### Table of point defects in crystals that contain molybdenum with their maximum gap near the Fermi level, outward shift of the neighbours and maximum shift of a host atom

This covers 10 point defects in crystals that contain molybdenum. The maximum gap near the Fermi level, outward shift of the neighbours and maximum shift of a host atom in the table were all obtained from r2SCAN+rVV10 calculations in VASP.

```
crystal      crystal structure                                                      defect  max. gap near the Fermi level (eV)  mean outward shift of neighbours (Å)  max. shift of a host atom (Å)
WMoSe4                    C2/m                          Mo-on-W antisite, cell of 24 atoms                                 1.0                                  0.00                            0.0
WMo3Te6Se2                  Pm  Te-on-Se antisite (next to 1 Mo and 2 W), cell of 24 atoms                                 0.9                                  0.05                            0.1
WMoTeSe3                  P3m1            W-on-Se antisite (site 3 of 3), cell of 24 atoms                                 0.6                                 -0.14                            0.1
W2Mo2Te5Se3               P3m1                  Se vacancy (site 3 of 3), cell of 35 atoms                                 0.4                                 -0.13                            0.1
WMoTe2Se2                 P3m1           W-on-Se antisite (next to 3 Mo), cell of 24 atoms                                 0.4                                 -0.16                            0.2
Mo4Te5Se3                   Pm                  Te vacancy (site 5 of 5), cell of 23 atoms                                 0.3                                 -0.08                            0.2
MoSe2                 P6_3/mmc                                Mo vacancy, cell of 23 atoms                                 0.3                                 -0.04                            0.0
MoTeSe                  P6_3mc                                Te vacancy, cell of 23 atoms                                 0.3                                 -0.07                            0.1
Mo2TeS3                   P3m1                                Te vacancy, cell of 23 atoms                                 0.2                                 -0.07                            0.1
WMo3Te8                   Imm2                  Te vacancy (site 3 of 4), cell of 23 atoms                                 0.2                                 -0.07                            0.1
```

Crystals with a larger outward shift of the neighbours mostly have a smaller maximum shift of a host atom, though not in every case. One exception is the Te-on-Se antisite in WMo3Te6Se2 compared with the Mo vacancy in MoSe2: the outward shift of the neighbours of the Te-on-Se antisite in WMo3Te6Se2 is larger (0.05 Å against -0.04 Å), but its maximum shift of a host atom is larger, at 0.1 Å against 0.0 Å. At the top end for outward shift of the neighbours is the Te-on-Se antisite in WMo3Te6Se2 with 0.05 Å. At the bottom is the W-on-Se antisite in WMoTe2Se2 with -0.16 Å.